Computed isotopically pure lattice thermal conductivity at 300 K and Debye temperature across crystals that contain arsenic

Calculated isotopically pure lattice thermal conductivity at 300 K and Debye temperature for 9 crystals that contain arsenic (PET-MAD-S 1.6, UPET). The mean atomic mass is not a calculated result but follows from the formula.

| crystal | mean atomic mass (u) | lattice thermal conductivity at 300 K, single isotopes (W/(m K)) | elastic Debye temperature (K) |
|---|---|---|---|
| In3SbAsP (P3m1) | 95.35 | 11.7 | 228 |
| MgSnAsP (I2_12_12_1) | 62.23 | 13.1 | 276 |
| AlIn5As2P4 (P3m1) | 72.90 | 13.7 | 280 |
| Al4Sb3As (Amm2) | 68.52 | 31.9 | 291 |
| Ga4SbAs3 (P-43m) | 78.18 | 26.3 | 304 |
| Al5As3P2 (R3m) | 42.16 | 56.1 | 431 |
| GaB2SbAs2 (P3m1) | 60.49 | 55.0 | 441 |
| FeAs2 (Pnnm) | 68.56 | 36.9 | 525 |
| B3SbAsP (P3m1) | 43.35 | 178.9 | 631 |

Of all entries, B3SbAsP shows the highest Debye temperature (631 K) and In3SbAsP the lowest (228 K). Where the isotopically pure lattice thermal conductivity at 300 K is higher, the Debye temperature tends to be higher as well. The trend fails for Al5As3P2 and FeAs2. Although the isotopically pure lattice thermal conductivity at 300 K of Al5As3P2 is higher (56.1 W/(m K), against 36.9 W/(m K)), its Debye temperature is lower, at 431 K against 525 K.